Crystals that contain sulfur: band gap, effective electron mass and effective hole mass

The band gap, effective electron mass and effective hole mass listed here for 6 crystals that contain sulfur are calculated values (PBEsol+D3(BJ), PySCF). Geometries come from an earlier relaxation with PBE+D3(BJ).

| crystal | band gap (eV) | electron mass (mₑ) | hole mass (mₑ) |
|---|---|---|---|
| LiS2ClO2 (Imm2) | 1.790 | 2.15 | 1.46 |
| Al4SeS3 (P3m1) | 1.113 | 0.50 | 0.53 |
| SnS2 (CdI2 type) | 1.031 | 0.36 | 0.44 |
| As4Se3S3 (Cm) | 0.737 | 0.26 | 0.34 |
| SnSeS (P3m1) | 0.629 | 0.30 | 0.63 |
| In4SeS3 (P3m1) | 0.500 | 0.10 | 0.18 |

LiS2ClO2 has the largest effective hole mass in the table (1.46 mₑ), and In4SeS3 has the smallest effective hole mass (0.18 mₑ). On the whole, the effective hole mass is larger for crystals whose effective electron mass is larger. The tendency fails for Al4SeS3 compared with SnSeS. Its effective electron mass is larger (0.50 mₑ against 0.30 mₑ), but its effective hole mass is smaller (0.53 mₑ against 0.63 mₑ).